The following table collects the calculated density, mean nearest-neighbour distance and formation energy of 10 crystals of space group I4/mcm. The calculations were carried out in MACE at the MACE-MPA-0 level. No calculation enters the mean atomic mass, which is given by the formula of each crystal.

| crystal | density (g/cm³) | mean nearest-neighbour distance (Å) | formation energy (eV/atom) | mean atomic mass (u) |
|---|---|---|---|---|
| ScAlO3 | 4.2 | 1.920 | -3.222 | 23.99 |
| Al2Cu | 4.4 | 2.539 | -0.155 | 39.17 |
| Ba2Mg | 3.3 | 3.803 | 0.011 | 99.66 |
| Al2Ge | 3.8 | 2.732 | 0.105 | 42.20 |
| Hf2Ge | 12.3 | 2.782 | -0.653 | 143.20 |
| SrPbO3 | 7.4 | 2.269 | -1.859 | 68.56 |
| GaSe | 5.1 | 2.644 | -0.452 | 74.35 |
| Na2Hg | 4.4 | 3.223 | -0.190 | 82.19 |
| Zr2Rh | 7.8 | 2.813 | -0.576 | 95.12 |
| CaOsSe3 | 7.0 | 2.620 | -0.569 | 93.44 |

The mean nearest-neighbour distance ranges from 1.920 Å for ScAlO3 to 3.803 Å for Ba2Mg. The mean nearest-neighbour distance and the mean atomic mass tend to rise together across the table. An exception is Al2Ge compared with CaOsSe3. Although Al2Ge has the larger mean nearest-neighbour distance, 2.732 Å against 2.620 Å, its mean atomic mass of 42.20 u is lower than the 93.44 u of CaOsSe3. Likewise, Na2Hg has a larger mean nearest-neighbour distance than Hf2Ge, at 3.223 Å compared with 2.782 Å, but the mean atomic mass of Na2Hg (82.19 u) is lower than that of Hf2Ge (143.20 u). A similar mean nearest-neighbour distance does not imply a similar mean atomic mass. For Al2Ge and Hf2Ge the mean nearest-neighbour distance is 2.732 Å and 2.782 Å, while the mean atomic mass is 42.20 u and 143.20 u.